The table below gives the maximum shift of a host atom, outward shift of the neighbours and defect formation energy for 11 point defects in crystals that contain aluminium. All values were obtained from SevenNet-0+D3(BJ) calculations carried out in SevenNet 0.13.0.

```
crystal      crystal structure                                                defect  max. shift of a host atom (Å)  mean outward shift of neighbours (Å)  defect formation energy (eV)
YSc3AlN5                   R3m             N vacancy (site 3 of 5), cell of 29 atoms                          0.258                                  0.18                         3.041
AlGa2N3                  I-4m2                          Al vacancy, cell of 29 atoms                          0.144                                  0.14                         9.838
AlGaO3                     R3c                   Ga-on-Al antisite, cell of 40 atoms                          0.064                                  0.05                         3.104
ScAl5N6                     R3             N vacancy (site 2 of 4), cell of 23 atoms                          0.113                                 −0.01                         5.569
Mg3AlGaO6                  R3m             O vacancy (site 3 of 6), cell of 43 atoms                          0.102                                 −0.09                         6.142
AlBiO3                     R3c                   Al-on-Bi antisite, cell of 40 atoms                          0.461                                 −0.28                        −2.083
Al2SbAs                   P3m1                          Sb vacancy, cell of 35 atoms                          0.773                                 −0.29                         1.921
YAlO3                     Imma                    Al-on-Y antisite, cell of 40 atoms                          0.544                                 −0.29                         3.721
Al5SbAs3P                   Cm  Al vacancy (next to 2 As and 2 Sb), cell of 29 atoms                          0.421                                 −0.32                         1.452
Al5Ga3Sb4P4                R3m            Ga vacancy (site 2 of 3), cell of 47 atoms                          0.385                                 −0.36                         0.911
Al2Te3                      R3            Te vacancy (site 3 of 4), cell of 29 atoms                          0.622                                 −0.62                         1.731
```

Of all entries, the outward shift of the neighbours is largest for the N vacancy in YSc3AlN5, at 0.18 Å, and smallest for the Te vacancy in Al2Te3, at −0.62 Å. In general, the outward shift of the neighbours decreases as the maximum shift of a host atom increases, so that a larger maximum shift of a host atom mostly goes with a smaller outward shift of the neighbours. Comparing the N vacancy in YSc3AlN5 and the O vacancy in Mg3AlGaO6 shows a deviation from this behaviour, since the N vacancy in YSc3AlN5 combines a larger maximum shift of a host atom (0.258 Å against 0.102 Å) with an outward shift of the neighbours that is larger (0.18 Å against −0.09 Å). A similar inversion also appears for the Sb vacancy in Al2SbAs relative to the Ga vacancy in Al5Ga3Sb4P4: its maximum shift of a host atom is larger (0.773 Å against 0.385 Å), while its outward shift of the neighbours of −0.29 Å is larger than the value of −0.36 Å obtained for the Ga vacancy in Al5Ga3Sb4P4. Separating the 3 crystals that contain nitrogen from the rest gives mean values of the outward shift of the neighbours of 0.10 Å and −0.28 Å, respectively. The defects were treated as neutral, and their energies are referenced to atoms exchanged with the pure elements.